Transverse speed of sound, mean nearest-neighbour distance and longitudinal speed of sound of crystals that contain tin

Below are the transverse speed of sound, mean nearest-neighbour distance and longitudinal speed of sound of 9 crystals that contain tin. Each value was computed with PW91 in SIESTA.

| crystal | structure | transverse speed of sound (km/s) | mean nearest-neighbour distance (Å) | longitudinal speed of sound (km/s) |
|---|---|---|---|---|
| CuAg5Sn2 | Pmm2 | 1.6 | 2.9221 | 3.55 |
| SnSe | rock salt | 2.2 | 3.0535 | 3.91 |
| SnO | rock salt | 2.2 | 2.5706 | 4.65 |
| SiSn | wurtzite | 2.9 | 2.6366 | 4.92 |
| SiSn | P3m1 | 2.9 | 2.5516 | 4.96 |
| SiSn | zinc blende | 3.0 | 2.6406 | 5.06 |
| Ba2SnPbO6 | P4/mmm | 3.2 | 2.2954 | 5.37 |
| MgSnN2 | R3m | 3.3 | 2.0820 | 6.08 |
| Sr2NbSnO6 | P4/mmm | 3.6 | 2.2088 | 6.11 |

Of the crystals listed, Sr2NbSnO6 has the highest longitudinal speed of sound, 6.11 km/s, and CuAg5Sn2 has the lowest, 3.55 km/s. There is a general tendency for the transverse speed of sound to be higher where the longitudinal speed of sound is higher.